# Films that contain boron: density of states near the Fermi level, surface energy and mean nearest-neighbour distance

The table lists the density of states near the Fermi level, surface energy and mean nearest-neighbour distance of 6 films that contain boron, calculated with PBEsol in Quantum ESPRESSO 7.5.

```
crystal          crystal structure    film  DOS within 0.2 eV of the Fermi level (states/eV per atom)  surface energy (J/m²)  mean nearest-neighbour distance (Å)
MoB4(110)                     Immm  10.1 Å                                                       0.24                  2.288                                 1.83
SrHfB2C2(11-20)              P-3m1   5.9 Å                                                       0.38                  1.415                                 1.95
AlMoB(001)                    Cmcm   7.7 Å                                                       0.50                  3.072                                 2.14
Fe2MoB4(001)                  Immm   6.3 Å                                                       0.57                  2.776                                 1.94
Fe3NiB2(110)                  Fmm2   5.4 Å                                                       0.72                  2.933                                 2.04
Co2B(101)                   I4/mcm   4.8 Å                                                       1.27                  3.127                                 2.04
```

In this set, the surface energy is highest for Co2B(101) (3.127 J/m²) and lowest for SrHfB2C2(11-20) (1.415 J/m²). As the density of states near the Fermi level rises, the surface energy mostly rises too, though not in every case. Despite a density of states near the Fermi level of 0.38 states/eV per atom, higher than the 0.24 states/eV per atom of MoB4(110), SrHfB2C2(11-20) has a surface energy of 1.415 J/m², which is lower than the 2.288 J/m² of MoB4(110).